### Computed surface energy and net spin moment per atom for films with (110) faces

The table below holds the surface energy and net spin moment per atom of 12 films with (110) faces, obtained from PBE calculations performed in VASP.

```
crystal,crystal structure,film,surface energy (J/m²),net moment per atom (μB)
MnCrTe2(110),P4/mmm,8.6 Å,0.30,2.18
ZnFeNiSn(110),P4mm,4.3 Å,0.69,0.64
NiAu2Pd(110),P4/mmm,8.3 Å,1.24,0.19
Fe2CoAu(110),Pmmm,8.7 Å,1.50,1.83
Fe2PdPt(110),Pmmm,4.4 Å,1.63,1.75
CoNi2Cu3(110),Pmmm,6.2 Å,1.64,0.46
FePd(110),P4/mmm,7.7 Å,1.78,1.71
MnNi2(110),I4/mmm,9.3 Å,1.86,1.59
NbMnN(110),I4_1md,4.5 Å,1.88,0.61
Fe2CoPd(110),P4/mmm,5.8 Å,1.95,1.99
MnFeCoNi(110),P4mm,6.1 Å,1.98,2.18
Ni(110),fcc,6.2 Å,2.25,0.70
```

The surface energy of Fe2PdPt(110), 1.63 J/m², is close to that of CoNi2Cu3(110), 1.64 J/m². Their net spin moments per atom, 1.75 μB and 0.46 μB, are not. Knowing the surface energy of a crystal in this table says little about its net spin moment per atom. The mean net spin moment per atom is 1.68 μB among the 6 crystals that contain iron and 0.96 μB among the others.